**Density and volume per atom of crystals that contain boron**

We calculated density and volume per atom for 14 crystals that contain boron with PBE, running the unnamed code. The values follow. The mean atomic mass is not a calculated result but follows from the formula.

| crystal | density (g/cm³) | volume per atom (Å³) | mean atomic mass (u) |
|---|---|---|---|
| BeB2N (Cmmm) | 2.5 | 7.5 | 11 |
| GeB4P (F-43m) | 3.1 | 13.1 | 24 |
| Al4B3Sb (P1) | 3.7 | 14.9 | 33 |
| InBSe2 (P4/mmm) | 5.7 | 20.5 | 71 |
| V2BN (P4/mmm) | 5.0 | 10.5 | 32 |
| BiB (zinc blende) | 8.7 | 21.1 | 110 |
| ZrB3 (I4/mmm) | 4.9 | 10.4 | 31 |
| Ga3BAs4 (P-43m) | 5.2 | 20.9 | 65 |
| B3Se2 (R-3m) | 4.9 | 13.0 | 38 |
| Si4B (I4_1/a) | 2.4 | 17.0 | 25 |
| AlFe3B (P4mm) | 5.2 | 13.0 | 41 |
| B2P3 (I4/mmm) | 3.3 | 11.5 | 23 |
| BAs (I4_1md) | 4.1 | 17.2 | 43 |
| Al3BSb2 (P4/mmm) | 4.3 | 21.7 | 56 |

At the ends of the density range stand Si4B, with 2.4 g/cm³, and BiB, with 8.7 g/cm³. Crystals with a higher mean atomic mass mostly have a higher density as well.

An exception is BAs. Its mean atomic mass, 43 u, is higher than that of V2BN, 32 u, but its density, 4.1 g/cm³, is lower than the 5.0 g/cm³ of V2BN. BAs has the heavier atoms but is still the less dense of the two, because they take up more room: 17.2 Å³ per atom against 10.5 Å³ for V2BN. The tendency likewise fails for Al4B3Sb against ZrB3: a higher mean atomic mass (33 u against 31 u) goes with a lower density (3.7 g/cm³ against 4.9 g/cm³). Although the atoms of Al4B3Sb are heavier than those of ZrB3, Al4B3Sb is less dense. The reason is the volume per atom, 14.9 Å³ for Al4B3Sb against 10.4 Å³ for ZrB3.